I calculated the layer spacing, minimum direct gap, interlayer binding energy and mean nearest-neighbour distance of 9 sheets that contain sulfur with PBE+D3(BJ), using GPAW 26.7.0, and put the results in the table below.

| crystal | form | layer spacing (Å) | minimum direct gap (eV) | binding energy of the two layers (J/m²) | mean nearest-neighbour distance (Å) |
|---|---|---|---|---|---|
| Al2SeS | parallel, Se over Al | 8.02 | 2.55 | 0.2720 | 2.3852 |
| GaInS2 | parallel, S over S | 8.59 | 1.70 | 0.1845 | 2.4464 |
| SnS2 | turned 180°, S over a deeper S | 5.86 | 1.69 | 0.3008 | 2.5802 |
| MoS2 | parallel, S over Mo | 6.02 | 1.68 | 0.5031 | 2.4009 |
| ZrS2 | turned 180°, S over S | 6.27 | 1.63 | 0.2689 | 2.5565 |
| ZrSeS | parallel, Se over Zr | 6.06 | 1.15 | 0.3587 | 2.5980 |
| WSeS | parallel, Se over W | 6.26 | 1.10 | 0.5357 | 2.4538 |
| SnSeS | turned 180°, S over S | 5.99 | 1.09 | 0.3168 | 2.6385 |
| AlInCdS4 | parallel, S over S | 13.23 | 0.89 | 0.1721 | 2.3754 |

WSeS has the highest interlayer binding energy in the table at 0.5357 J/m², and AlInCdS4 has the lowest interlayer binding energy at 0.1721 J/m². In general, the interlayer binding energy goes down as the layer spacing goes up. Where the layer spacing is larger, the interlayer binding energy tends to be lower. One case that doesn't fit is WSeS compared with SnS2. The layer spacing of WSeS is 6.26 Å and that of SnS2 is 5.86 Å, but the interlayer binding energy of WSeS (0.5357 J/m²) is higher than the 0.3008 J/m² of SnS2. The layer spacing of MoS2 (6.02 Å) is very close to that of SnSeS (5.99 Å). Their interlayer binding energy is not: I get 0.5031 J/m² and 0.3168 J/m².